### Computed distance to the site's neighbours and maximum gap near the Fermi level for point defects in crystals that contain nitrogen

For 17 point defects in crystals that contain nitrogen we calculated the distance to the site's neighbours and maximum gap near the Fermi level with PBEsol, using the unnamed code. The results are collected in the table below.

```
crystal        crystal structure                                           defect  mean distance to neighbours (Å)  max. gap near the Fermi level (eV)
YScInN3                     P3m1                       Ba-doped, cell of 36 atoms                           2.5638                                 0.9
Y6ScGaN8                    C2/m                                          12.5% O                           2.5215                                 0.6
Hf3N4                      I-43d                       Mg-doped, cell of 56 atoms                           2.3517                                 1.1
CuPN2                      I-42d                                         12.5% Ge                           2.3342                                 0.6
Y3ScAl4In4N12               P3m1                        C-doped, cell of 24 atoms                           2.3167                                 1.2
Mg3N2                   P6_3/mmc                        O-doped, cell of 70 atoms                           2.2870                                 1.1
Sc3AlN4                     R-3m                       Pb-doped, cell of 32 atoms                           2.2849                                 0.5
YScGaN3                     P3m1                                           25% Ge                           2.1503                                 0.5
SiGe3Sn2N8                    Cm                       Sb-doped, cell of 28 atoms                           2.0984                                 0.7
SiN2                        Pa-3                       Sn-doped, cell of 48 atoms                           2.0765                                 4.6
Ge3N4                       P31c                       In-doped, cell of 28 atoms                           2.0559                                 2.0
GaN                     wurtzite  6.25% O, +2% biaxial strain in the (0001) plane                           2.0442                                 1.5
Si3N4                       P31c                       Ag-doped, cell of 56 atoms                           2.0420                                 3.3
Ga3AlN4                     P3m1                        C-doped, cell of 32 atoms                           1.9566                                 1.9
Ga3InN4                   P6_3mc                       Al-doped, cell of 32 atoms                           1.9122                                 1.2
Si2GeN4                       Pm                        O-doped, cell of 28 atoms                           1.8266                                 3.0
LaN3O6                       R3m                                          6.67% C                           1.1618                                 2.0
```

The table shows an inverse tendency between distance to the site's neighbours and maximum gap near the Fermi level. A larger distance to the site's neighbours mostly comes with a smaller maximum gap near the Fermi level. Mg-doped Hf3N4 and YScGaN3 with 25% Ge go against this tendency. The distance to the site's neighbours of Mg-doped Hf3N4 (2.3517 Å) is larger than that of YScGaN3 with 25% Ge (2.1503 Å), yet its maximum gap near the Fermi level (1.1 eV) is larger than the maximum gap near the Fermi level of YScGaN3 with 25% Ge (0.5 eV). For the 5 crystals that contain scandium, the mean distance to the site's neighbours comes to 2.3674 Å. For all others it comes to 2.0123 Å. The largest distance to the site's neighbours in the table belongs to Ba-doped YScInN3, and the smallest distance to the site's neighbours belongs to LaN3O6 with 6.67% C. Sn-doped SiN2 and In-doped Ge3N4 have nearly the same distance to the site's neighbours (2.0765 Å and 2.0559 Å), but clearly different maximum gap near the Fermi level: 4.6 eV against 2.0 eV.